### Table of density of states near the Fermi level, work function and mean nearest-neighbour distance for films that contain hafnium

I used the unnamed code with r2SCAN to calculate the density of states near the Fermi level, work function and mean nearest-neighbour distance of 8 films that contain hafnium, and the table lists the results.

```
crystal          crystal structure                     film  DOS within 0.2 eV of the Fermi level (states/eV per atom)  work function (eV)  mean nearest-neighbour distance (Å)
Hf2SiGe3(100)                    –   8 Å, Si at the surface                                                      0.625               4.617                                2.598
Hf4CdAu(110)                     –   9 Å, Cd at the surface                                                      0.967               4.283                                2.869
Hf4ZnCuPt2(110)                  –   9 Å, Zn at the surface                                                      0.885               4.253                                2.766
HfTa2Si6(001)                 C222                   13.3 Å                                                      0.449               4.156                                2.577
ZrHf2NbSi4(100)                  –  11 Å, Nb at the surface                                                      0.457               4.023                                2.606
HfNbO4(010)                   Pmmn                    5.4 Å                                                      0.320               3.142                                2.038
HfTi4N4(001)                  I4/m                    8.4 Å                                                      0.453               2.760                                2.049
Y4HfN5(110)                   I4/m                    5.3 Å                                                      0.287               2.347                                2.221
```

The density of states near the Fermi level ranges from 0.287 states/eV per atom for Y4HfN5(110) to 0.967 states/eV per atom for Hf4CdAu(110). The table shows a general trend of larger mean nearest-neighbour distances in crystals with higher densities of states near the Fermi level. Compared with ZrHf2NbSi4(100), Hf2SiGe3(100) has a higher density of states near the Fermi level, 0.625 states/eV per atom against 0.457 states/eV per atom. Its mean nearest-neighbour distance, however, is smaller: 2.598 Å for Hf2SiGe3(100) and 2.606 Å for ZrHf2NbSi4(100). The density of states near the Fermi level does not separate ZrHf2NbSi4(100) and HfTi4N4(001) (0.457 states/eV per atom against 0.453 states/eV per atom), but the mean nearest-neighbour distance does, at 2.606 Å and 2.049 Å.